Below you find the minimum direct gap and effective hole mass of 10 crystals that contain caesium. None of these values were measured. They were calculated with PBEsol in VASP 6.6.1.

```
crystal                    minimum direct gap (eV)  hole mass (mₑ)
CsAuCl3 (I4/mmm)                              0.61             0.2
Cs2PtS2 (Immm)                                1.58             1.0
Cs3BiSbBr9 (P3m1)                             2.09             1.1
CsSbP2O8 (P-3)                                3.29             2.3
Cs2Pb2Br3Cl3 (P-4m2)                          1.60             0.2
CsNaMgSe2 (P-4m2)                             1.62             1.2
CsKH2F4 (I422)                                6.49             2.9
CsTlF3 (Fm-3m)                                2.43             0.9
Cs2ScInH6 (Fm-3m)                             1.04             0.6
CsPbI3 (cubic perovskite)                     1.20             0.1
```

Now compare the minimum direct gap with the effective hole mass. Crystals with a larger minimum direct gap mostly have a larger effective hole mass as well. This is a tendency, not a strict rule. Not every crystal follows this trend. Compare CsTlF3 with CsNaMgSe2. CsTlF3 has the larger minimum direct gap of the two, 2.43 eV against 1.62 eV. Yet its effective hole mass is smaller, 0.9 mₑ against 1.2 mₑ. Let us start with the minimum direct gap. CsKH2F4 has the largest minimum direct gap in the table, at 6.49 eV. CsAuCl3 has the smallest, at 0.61 eV.